Each row is one of 10 films that contain selenium. The columns give the electron affinity and band gap. These are calculated values, obtained with PBE in Quantum ESPRESSO 7.5.

| crystal | crystal structure | film | electron affinity (eV) | band gap (eV) |
|---|---|---|---|---|
| Mg3Zn3Se5S(010) | Cm | 6.2 Å | 3.59 | 2.34 |
| LiSbSe2(010) | P2_1/m | 11.5 Å | 4.45 | 0.44 |
| Zn4HgTeSe4(100) | Imm2 | 8.4 Å | 4.27 | 1.12 |
| MnCdSe2(11-20) | R3m | 6.4 Å | 4.42 | 0.33 |
| Cd3Se2S(110) | – | 13 Å, S at the surface | 4.69 | 1.05 |
| MgZnSe2(11-20) | R3m | 8.3 Å | 3.74 | 2.23 |
| Zn4CdSe5(100) | I-4m2 | 6.2 Å | 3.95 | 1.63 |
| Cd3TeSeS(010) | Cm | 6.6 Å | 4.06 | 1.52 |
| Na3PSe4(100) | P-42_1c | 18.4 Å | 4.07 | 1.29 |
| PbSe(110) | rock salt | 17.6 Å | 3.83 | 0.83 |

Sorting by band gap roughly reverses the order by electron affinity. Crystals with a larger band gap mostly have a smaller electron affinity. The trend does not hold for Na3PSe4(100) and PbSe(110). Band gap: 1.29 eV for Na3PSe4(100), 0.83 eV for PbSe(110). Electron affinity: 4.07 eV for Na3PSe4(100), 3.83 eV for PbSe(110). So Na3PSe4(100) has the larger band gap, but its electron affinity is larger. Of the crystals listed, 4 contain zinc. On average their electron affinity is 3.89 eV. The other crystals average 4.25 eV.